Computed ionisation energy, electron affinity and minimum direct gap of films with (11-20) faces that contain oxygen

We calculated ionisation energy, electron affinity and minimum direct gap for 11 films with (11-20) faces that contain oxygen. The method was LDA and the program was SIESTA 5.4.2. The results are collected in the table below. These results rest on structures relaxed with PBEsol, which is another method than the one used here.

| crystal | crystal structure | film | ionisation energy (eV) | electron affinity (eV) | minimum direct gap (eV) |
|---|---|---|---|---|---|
| AlGaO3(11-20) | R3c | 9.8 Å | 7.36 | 5.15 | 2.21 |
| MgGeO3(11-20) | R-3 | 5.0 Å | 7.08 | 4.51 | 2.66 |
| ZrZnO3(11-20) | R3c | 10.6 Å | 6.87 | 3.71 | 3.21 |
| NaNbO3(11-20) | R3c | 11.0 Å | 6.67 | 4.24 | 2.44 |
| YAlO3(11-20) | R-3c | 5.3 Å | 6.61 | 2.55 | 4.07 |
| LiNbO3(11-20) | R3c | 5.1 Å | 6.52 | 3.06 | 3.46 |
| InGaZnO4(11-20) | R3m | 8.3 Å | 6.37 | 4.91 | 1.57 |
| TaNbAg2O6(11-20) | R-3 | 5.5 Å | 5.99 | 3.73 | 2.41 |
| MgGaInO4(11-20) | R3m | 5.0 Å | 5.99 | 4.44 | 1.55 |
| ZnCdO2(11-20) | P3m1 | 5.1 Å | 5.97 | 4.73 | 1.24 |
| MgZn2CdO4(11-20) | P3m1 | 8.3 Å | 5.73 | 4.50 | 1.23 |

The largest minimum direct gap in this set belongs to YAlO3(11-20), and the smallest minimum direct gap belongs to MgZn2CdO4(11-20). Their values are 4.07 eV and 1.23 eV. Most crystals with a larger minimum direct gap have a smaller electron affinity. This is a tendency, not a strict rule. AlGaO3(11-20) and MgZn2CdO4(11-20) go against this tendency. AlGaO3(11-20) has the larger minimum direct gap of the two (2.21 eV and 1.23 eV), but its electron affinity of 5.15 eV is larger than that of MgZn2CdO4(11-20), which is 4.50 eV.